## Density, volume per atom and band gap for a set of crystals that contain rubidium

For 18 crystals that contain rubidium, the density, volume per atom and band gap were calculated in the unnamed code at the PBEsol level and are listed below. Mean atomic mass in the table comes from the chemical formula, not from the calculations.

| crystal | structure | density (g/cm³) | volume per atom (Å³) | mean atomic mass (u) | band gap (eV) |
|---|---|---|---|---|---|
| RbBr | zinc blende | 2.46 | 55.7 | 82.7 | 4.16 |
| Rb2Te | antifluorite | 3.31 | 50.0 | 99.5 | 1.90 |
| RbBr | I4/mmm | 3.41 | 40.3 | 82.7 | 4.16 |
| RbBr | rock salt | 3.43 | 40.1 | 82.7 | 4.22 |
| RbBr | Cm | 3.91 | 35.1 | 82.7 | 3.98 |
| RbGeBr3 | P2_1/m | 3.86 | 34.2 | 79.6 | 2.92 |
| RbBr | CsCl type | 4.07 | 33.7 | 82.7 | 4.03 |
| Rb2SnCl6 | Fm-3m | 3.24 | 28.6 | 55.8 | 2.44 |
| RbH | rock salt | 2.76 | 26.0 | 43.2 | 2.69 |
| RbTlF3 | Fm-3m | 5.46 | 21.1 | 69.4 | 1.77 |
| Rb2TlRhF6 | Fm-3m | 5.30 | 18.6 | 59.2 | 1.89 |
| Rb2GeF6 | Fm-3m | 3.82 | 17.3 | 39.7 | 6.25 |
| RbOH | P2_1/m | 3.45 | 16.4 | 34.2 | 3.20 |
| RbAsF6 | R-3 | 3.63 | 15.7 | 34.3 | 5.41 |
| RbBiO3 | cubic perovskite | 7.41 | 15.3 | 68.5 | 0.00 |
| RbMnF3 | cubic perovskite | 4.35 | 15.1 | 39.5 | 1.37 |
| Rb2LiAsF6 | Fm-3m | 4.17 | 14.6 | 36.7 | 4.54 |
| Rb2LiRhF6 | Fm-3m | 4.75 | 13.8 | 39.5 | 1.86 |

Where volume per atom is larger, mean atomic mass is usually higher too. One exception: RbOH has the larger volume per atom (16.4 Å³ against 13.8 Å³ for Rb2LiRhF6), yet its mean atomic mass (34.2 u) is lower than that of Rb2LiRhF6 (39.5 u). Of all entries, RbBr (zinc blende) has the largest volume per atom at 55.7 Å³, while Rb2LiRhF6 has the smallest at 13.8 Å³.